## Computed density and density of states near the Fermi level for crystals of three elements

The table lists the density and density of states near the Fermi level of 16 crystals of three elements, all calculated with PBEsol in ABINIT 10.8.3.

| crystal | density (g/cm³) | DOS within 0.2 eV of the Fermi level (states/eV per atom) |
|---|---|---|
| SrAlSi (P-6m2) | 3.28 | 0.41 |
| Ca3SnN (Pm-3m) | 3.70 | 0.72 |
| Cs2WCl6 (Fm-3m) | 4.14 | 1.33 |
| GaIn2Sb3 (P3m1) | 5.64 | 0.04 |
| Ga2TeS (P4/mmm) | 5.85 | 0.32 |
| ZrTi3N4 (Cmmm) | 6.06 | 0.42 |
| TiNbC2 (P4/mmm) | 6.51 | 0.32 |
| TiNbN2 (P-3m1) | 7.08 | 0.38 |
| Nb2PC (P6_3/mmc) | 7.12 | 0.32 |
| YPd2Si2 (I4/mmm) | 7.15 | 0.49 |
| Mn3GaC (Pm-3m) | 7.66 | 0.73 |
| Nb3VN4 (P-6m2) | 8.04 | 0.27 |
| BaAuP (P6_3/mmc) | 8.12 | 0.17 |
| WSiC2 (P-4m2) | 8.45 | 0.47 |
| Ta2VC3 (P-3m1) | 12.09 | 0.40 |
| LuPd2Pb (Heusler) | 13.06 | 0.45 |

The density and the density of states near the Fermi level show no clear relation in this table. Of all entries, LuPd2Pb shows the highest density (13.06 g/cm³), while SrAlSi shows the lowest (3.28 g/cm³).